Point defects in crystals that contain germanium: maximum atomic spin moment and substitution energy

These 8 point defects in crystals that contain germanium are listed with their maximum atomic spin moment and substitution energy, which we calculated with PBE in Quantum ESPRESSO 7.5.

| crystal | crystal structure | defect | max. spin moment of an atom (μB) | substitution energy (eV) |
|---|---|---|---|---|
| CoMoGe | P-62m | As-doped, cell of 27 atoms | 0.898 | -0.144 |
| VFeCoGe | F-43m | Cr-doped, cell of 32 atoms | 1.991 | 0.665 |
| Ge3N4 | I-43d | C-doped, cell of 28 atoms | 0.425 | 2.054 |
| SiGe3N4O2 | P1 | C-doped, cell of 30 atoms | 0.433 | 2.778 |
| Si5GeN8 | Pm | C-doped, cell of 28 atoms | 0.390 | 3.089 |
| MgGe2O5 | Pc | N-doped, cell of 32 atoms | 0.566 | 4.468 |
| Si3GeO8 | P1 | Ga-doped, cell of 24 atoms | 0.183 | 5.580 |
| GeO2 | P4_2/mnm | P-doped, cell of 24 atoms | 0.372 | 6.375 |

P-doped GeO2 has the highest substitution energy in the table, 6.375 eV, while As-doped CoMoGe has the lowest, -0.144 eV. As the substitution energy goes up, the maximum atomic spin moment mostly goes down. The trend fails for N-doped MgGe2O5 and C-doped Ge3N4. N-doped MgGe2O5 leads in substitution energy, 4.468 eV to 2.054 eV, and yet its maximum atomic spin moment of 0.566 μB is larger than the 0.425 μB of C-doped Ge3N4. For the 4 crystals that contain oxygen, the mean substitution energy comes to 4.800 eV. The others average 1.416 eV. All defects here are neutral. Their energies are for atoms exchanged with the pure elements.